**Calculated band gaps of crystals that contain sulfur**

For 12 crystals that contain sulfur we list here the band gaps, which were obtained from calculations with DD-RSH-CAM, carried out in VASP. The geometries on which these values rest were obtained earlier by relaxation with HSE06+D3. The mean atomic mass is listed alongside the calculated values, although it follows simply from the composition given by the formula.

| crystal | band gap (eV) | mean atomic mass (u) |
|---|---|---|
| CS2 (rutile) | 5.88 | 25.4 |
| CS2 (P4_2/mnm) | 5.88 | 25.4 |
| AlSiPS (P3m1) | 2.02 | 29.5 |
| H2C5S2N2 (P2_1/c) | 3.52 | 14.0 |
| Zr3SeS5 (R3) | 1.88 | 57.0 |
| H4CSN2 (Pnma) | 6.47 | 9.5 |
| AlS (P6_3/mmc) | 2.97 | 29.5 |
| AlSnPS (P3m1) | 1.74 | 52.2 |
| WS2 (P6_3/mmc) | 1.71 | 82.7 |
| SiS2 (CdI2 type) | 2.48 | 30.7 |
| AlGePS (P3m1) | 1.83 | 40.7 |
| WS2 (R3m) | 1.78 | 82.7 |

Comparing the mean atomic mass with the band gap, one finds that a higher mean atomic mass goes with a smaller band gap in most of the table. A departure from this tendency is seen for CS2 (rutile) and H2C5S2N2. Of the two, CS2 (rutile) has the higher mean atomic mass, 25.4 u compared with 14.0 u, whereas its band gap, 5.88 eV, is larger than the 3.52 eV of H2C5S2N2. The series AlSiPS 2.02 eV, AlGePS 1.83 eV, AlSnPS 1.74 eV differs only in one element, taken from successively lower rows of the same group, and the band gap drops at every step. Among these crystals the band gap is largest for H4CSN2, at 6.47 eV, and smallest for WS2 (P6_3/mmc), at 1.71 eV. Averaged over the 4 crystals that contain carbon, the band gap comes to 5.44 eV, compared with 2.05 eV for the remainder.